Electron affinity and surface energy of films that contain tin

The table below lists the electron affinity and surface energy of 19 films that contain tin, all calculated with PBE in CP2K 2026.2.

```
crystal             crystal structure    film  electron affinity (eV)  surface energy (J/m²)
GeSnO4(001)                    P2_1/c   7.5 Å                     6.8                  1.297
HfSnO4(100)                      Cmmm  13.7 Å                     6.4                  0.847
SnSiO4(010)                      Cmmm   9.7 Å                     6.3                  1.184
SnO2(110)                       I-42d  10.3 Å                     6.3                  0.544
ZnSnO3(100)                      C2/m  19.0 Å                     5.7                  0.621
PtSnSe4(110)                     Imma   5.4 Å                     5.1                  0.413
Si2GeSnC2(11-20)                 P3m1   5.3 Å                     4.6                  0.932
ZnSnAsP(11-20)                    R3m   4.1 Å                     4.3                  0.412
Si3GeSnC3(11-20)                 P3m1   6.8 Å                     4.2                  0.807
CdSnTe3(11-20)                    R3m   8.9 Å                     4.1                  0.028
SnPb4Te4Se(11-20)                 R3m   6.9 Å                     4.0                  0.365
SnS(010)                         Pnma   8.0 Å                     4.0                  0.366
SnPb4Se5(11-20)                  R-3m   6.6 Å                     3.9                  0.471
SnTe(001)                   rock salt  19.2 Å                     3.8                  0.140
SnPb4Te2Se3(11-20)                R3m   8.9 Å                     3.7                  0.225
SnPbTeS(11-20)                    R3m   8.8 Å                     3.6                  0.197
SnPb4S5(100)                   I4/mmm   8.5 Å                     3.4                  0.261
RbTlSnF6(11-20)                  P3m1  12.4 Å                     3.1                  0.204
MgSn2O3(010)                   P2_1/m   4.0 Å                     2.8                  0.579
```

The highest surface energy belongs to GeSnO4(001) (1.297 J/m²), the lowest to CdSnTe3(11-20) (0.028 J/m²). There is a rough trend. A higher surface energy usually comes with a larger electron affinity. This does not hold for MgSn2O3(010) and CdSnTe3(11-20), though: the surface energy of MgSn2O3(010) is higher (0.579 J/m² compared with 0.028 J/m²), yet its electron affinity is smaller than that of CdSnTe3(11-20) (2.8 eV compared with 4.1 eV). Mean surface energy: 1.012 J/m² for the 3 crystals that contain germanium, 0.429 J/m² for all others.